## Crystals of the NiAs type that contain silicon: computed densities of states near the Fermi level

Below you will find densities of states near the Fermi level of 9 crystals of the NiAs type that contain silicon. The numbers come from r2SCAN calculations run in VASP. The mean atomic mass in the table is not a calculated result. It follows directly from the formula.

| crystal | mean atomic mass (u) | DOS within 0.2 eV of the Fermi level (states/eV per atom) |
|---|---|---|
| RuSi | 64.58 | 0.47 |
| TiSi | 37.98 | 0.54 |
| SiSn | 73.40 | 0.48 |
| SiGe | 50.36 | 0.34 |
| PtSi | 111.58 | 0.33 |
| SiC | 20.05 | 0.07 |
| CoSi | 43.51 | 0.48 |
| AuSi | 112.53 | 0.37 |
| PdSi | 67.25 | 0.45 |

There is no obvious pattern connecting density of states near the Fermi level with mean atomic mass in the table. For density of states near the Fermi level, the range runs from 0.07 states/eV per atom for SiC up to 0.54 states/eV per atom for TiSi.